Each row of the table is one of 10 crystals that contain titanium. The mean nearest-neighbour distance and minimum direct gap are given for each. The calculations used BLYP and were run in SIESTA.

| crystal | mean nearest-neighbour distance (Å) | minimum direct gap (eV) |
|---|---|---|
| PbTiO3 (R3m) | 2.013 | 2.76 |
| BaTiO3 (cubic perovskite) | 2.206 | 1.87 |
| TiO2 (P4_2/mnm) | 1.976 | 1.76 |
| ZrTiO4 (I4_1/amd) | 1.879 | 3.23 |
| PbTiO3 (cubic perovskite) | 2.172 | 1.76 |
| TiO2 (P4_2/nmc) | 1.905 | 2.52 |
| HfTiO4 (I4_1/amd) | 1.875 | 3.39 |
| HfTiPb2O6 (P4/mmm) | 2.187 | 1.77 |
| ZrTiPb2O6 (P4/mmm) | 2.189 | 1.78 |
| TiSiO4 (F-43m) | 1.679 | 4.15 |

The mean nearest-neighbour distance and the minimum direct gap tend to move in opposite directions in this table. A crystal with a larger mean nearest-neighbour distance will most often have a smaller minimum direct gap. A few may break the pattern. The trend does not hold for every pair. Compare BaTiO3 with TiO2 (P4_2/mnm). The mean nearest-neighbour distance of BaTiO3 is 2.206 Å, that of TiO2 (P4_2/mnm) is 1.976 Å. But the minimum direct gap of BaTiO3 is larger, at 1.87 eV against 1.76 eV. Start with the extremes. BaTiO3 has the largest mean nearest-neighbour distance in the table, at 2.206 Å. TiSiO4 has the smallest, at 1.679 Å.